For 9 crystals of space group Pm, the density of states near the Fermi level, density and mean nearest-neighbour distance were computed with revPBE. The program used was SIESTA. The table summarises the results. We should point out that the mean atomic mass is simply obtained from the formula and was not calculated.

```
crystal     DOS within 0.2 eV of the Fermi level (states/eV per atom)  density (g/cm³)  mean nearest-neighbour distance (Å)  mean atomic mass (u)
Zn2PbAs                                                          0.41            7.576                                2.814                 103.2
CoPdPt2Si4                                                       0.29            9.507                                2.391                  83.5
Ni2PdPtSi4                                                       0.28            7.860                                2.378                  66.4
ZrTi2PdSi4                                                       0.62            5.177                                2.502                  50.7
Ni3PtSi4                                                         0.29            7.603                                2.336                  60.4
ZrTi2CoSi4                                                       0.65            4.774                                2.446                  44.8
NiIr3Si4                                                         0.26           10.902                                2.408                  93.5
PdPt2RuSi4                                                       0.37            9.742                                2.453                  88.7
Ni2PtRuSi4                                                       0.35            7.990                                2.371                  65.7
```

The density ranges from 4.774 g/cm³ for ZrTi2CoSi4 to 10.902 g/cm³ for NiIr3Si4. The table suggests an inverse connection between density and density of states near the Fermi level. Crystals with a higher density usually show a lower density of states near the Fermi level. The trend does not hold for PdPt2RuSi4 and Ni2PdPtSi4. Although the density of PdPt2RuSi4 is higher (9.742 g/cm³ compared with 7.860 g/cm³), its density of states near the Fermi level of 0.37 states/eV per atom is higher than the 0.28 states/eV per atom of Ni2PdPtSi4.